This table holds the calculated volume per atom and bulk modulus of 10 crystals that contain tellurium. The calculations were done in SIESTA 5.4.2 at the WC level. The column with the mean atomic mass needs no calculation, since the formula alone determines it.

```
crystal       structure  volume per atom (Å³)  mean atomic mass (u)  bulk modulus (GPa)
Zn3TeS2           I-4m2                  22.4                  64.6               65.34
Hg4TeSe3           Cmmm                  24.4                 145.9               74.07
Zn2TeSe             R3m                  25.8                  84.3               57.38
GeTe          NiAs type                  27.1                 100.1               56.07
Hg3TeS2           I-4m2                  28.6                 132.2               58.03
ZnTe        zinc blende                  28.8                  96.5               53.35
Zn2HgTe2Se         P3m1                  28.9                 110.9               50.76
Pb4TeSe3           Cmmm                  30.2                 149.2               53.43
Mg2TeSe             R3m                  30.3                  63.8               41.36
CdTe        zinc blende                  34.4                 120.0               44.95
```

The volume per atom and the bulk modulus tend to move in opposite directions: where the volume per atom is larger, the bulk modulus is usually lower. An exception: Hg4TeSe3 has a volume per atom of 24.4 Å³ and Zn3TeS2 one of 22.4 Å³, so the volume per atom of Hg4TeSe3 is larger. Even so, the bulk modulus of Hg4TeSe3 (74.07 GPa) is higher than that of Zn3TeS2 (65.34 GPa). Looking at the bulk modulus column, the values range from 41.36 GPa for Mg2TeSe up to 74.07 GPa for Hg4TeSe3.